The change in volume per atom, substitution energy and maximum atomic spin moment of the 7 point defects in crystals that contain hafnium in the following table are calculated values, obtained with PBEsol as implemented in the unnamed code.

```
crystal	crystal structure	defect	change in volume (%)	substitution energy (eV)	max. spin moment of an atom (μB)
SrHfP2	R-3m	Eu-doped, cell of 28 atoms	-1.0	-0.6	6.546
HfTi3O8	C222	V-doped, cell of 36 atoms	-0.3	2.6	0.710
La2MgHfO6	P2_1/c	N-doped, cell of 40 atoms	0.4	5.5	0.615
Zr2HfTiO8	C222	Sb-doped, cell of 36 atoms	0.4	7.3	0.118
HfCo2	cubic Laves	Ni-doped, cell of 24 atoms	0.5	-0.1	0.469
HfCo2Sn	Heusler	Pd-doped, cell of 32 atoms	1.2	-0.1	1.058
HfSiO4	P2_1	Al-doped, cell of 24 atoms	5.6	2.6	0.135
```

The substitution energy ranges from -0.6 eV for Eu-doped SrHfP2 up to 7.3 eV for Sb-doped Zr2HfTiO8. There is a general tendency for the substitution energy to be lower in crystals whose maximum atomic spin moment is larger.

This is not without exceptions. V-doped HfTi3O8, whose maximum atomic spin moment of 0.710 μB is larger than that of Ni-doped HfCo2 (0.469 μB), has a substitution energy of 2.6 eV, which is higher than the -0.1 eV of Ni-doped HfCo2. For the 4 crystals that contain oxygen, the mean substitution energy comes to 4.5 eV, and for the others to -0.3 eV.

All defects considered here are neutral, with energies given for atoms exchanged with the pure elements.